Formation energies of crystals that contain tungsten

Below are calculated values of the formation energies for 11 crystals that contain tungsten. The method throughout was PBE, run in Quantum ESPRESSO. Mean atomic masses are worked out from the formulae alone and are not part of the computed results.

| crystal | structure | mean atomic mass (u) | formation energy (eV/atom) |
|---|---|---|---|
| Ag5W3 | Im-3m | 136.36 | 1.05 |
| W3N8 | Cmmm | 60.33 | 0.65 |
| AgW2 | CdI2 type | 158.52 | 0.56 |
| Mn2WSn | Heusler | 103.11 | 0.17 |
| WMoSi3Ge | P4mm | 72.78 | -0.31 |
| WP2 | P6_3/mmc | 81.93 | -0.35 |
| TiCu2WO6 | R3 | 45.48 | -1.76 |
| CrWO6 | P4mm | 41.48 | -1.77 |
| NbWO4 | P-42_1m | 56.79 | -2.19 |
| Li2TiWO6 | Pmm2 | 34.16 | -2.36 |
| Hf2NbWO8 | P1 | 63.48 | -2.72 |

The highest formation energy in the table belongs to Ag5W3 (1.05 eV/atom), and the lowest to Hf2NbWO8 (-2.72 eV/atom). Mean atomic mass and formation energy broadly go together here: a higher mean atomic mass usually comes with a higher formation energy. WP2 goes against this: its mean atomic mass is higher than that of W3N8 (81.93 u against 60.33 u), yet its formation energy is lower (-0.35 eV/atom against 0.65 eV/atom). Likewise for Hf2NbWO8 and TiCu2WO6, where Hf2NbWO8 has the higher mean atomic mass of the two at 63.48 u (against 45.48 u for TiCu2WO6) but a formation energy of -2.72 eV/atom, which is lower than the -1.76 eV/atom found for TiCu2WO6. The 5 crystals that contain oxygen have a mean formation energy of -2.16 eV/atom, against 0.30 eV/atom for the others.